### A table of outward shift of the neighbours, defect formation energy and maximum shift of a host atom for point defects in crystals that contain bromine

The table below lists the outward shift of the neighbours, defect formation energy and maximum shift of a host atom of 10 point defects in crystals that contain bromine. All values were calculated with PBE+D3(BJ) using VASP 6.6.1.

```
crystal     crystal structure                                                                                 defect  mean outward shift of neighbours (Å)  defect formation energy (eV)  max. shift of a host atom (Å)
Hf2BrN2Cl                 R3m                                                           Br vacancy, cell of 23 atoms                                  0.00                         3.607                          0.071
BiSBr                    Pnma                                                            S vacancy, cell of 23 atoms                                 −0.19                         1.743                          0.501
ZrTiBr3Cl3               P31m                                                           Cl vacancy, cell of 23 atoms                                  0.23                         3.793                          0.255
YCBr                     C2/m                                                     Br-on-C antisite, cell of 24 atoms                                  0.18                         2.613                          0.605
RuBr3                P6_3/mcm                                                           Ru vacancy, cell of 23 atoms                                 −0.05                         1.271                          0.250
ZrBrN                    Pmmn                                                           Br vacancy, cell of 23 atoms                                  0.06                         3.965                          0.114
SbSeBr                   Pnma                                                    Se-on-Br antisite, cell of 24 atoms                                 −0.16                         1.823                          0.159
Ti2BrN2Cl                 R3m                                                     N-on-Cl antisite, cell of 24 atoms                                  0.04                         5.285                          0.261
NbPBr                   P-6m2  Nb vacancy (next to 6 P), −0.75% biaxial strain in the (0001) plane, cell of 23 atoms                                 −0.56                         2.185                          0.588
SbSBr                    Pnma                                                           Br vacancy, cell of 23 atoms                                 −0.13                         2.491                          0.172
```

Among the crystals in the table, the Cl vacancy in ZrTiBr3Cl3 has the largest outward shift of the neighbours (0.23 Å), and the Nb vacancy in NbPBr has the smallest outward shift of the neighbours (−0.56 Å). If we compare the outward shift of the neighbours with the defect formation energy, we see a general tendency for a larger outward shift of the neighbours to come with a higher defect formation energy. The Ru vacancy in RuBr3 and the Nb vacancy in NbPBr are one example that goes against this tendency. The Ru vacancy in RuBr3 has the larger outward shift of the neighbours (−0.05 Å against −0.56 Å), but its defect formation energy is lower: 1.271 eV against 2.185 eV. A further exception is the Cl vacancy in ZrTiBr3Cl3 compared with the N-on-Cl antisite in Ti2BrN2Cl: its outward shift of the neighbours is larger (0.23 Å against 0.04 Å), yet its defect formation energy is lower (3.793 eV against 5.285 eV). Among the crystals, 3 contain chlorine. Their mean outward shift of the neighbours is 0.09 Å, against −0.12 Å for the other crystals.

The defects are neutral, and their energies refer to atoms exchanged with the pure elements.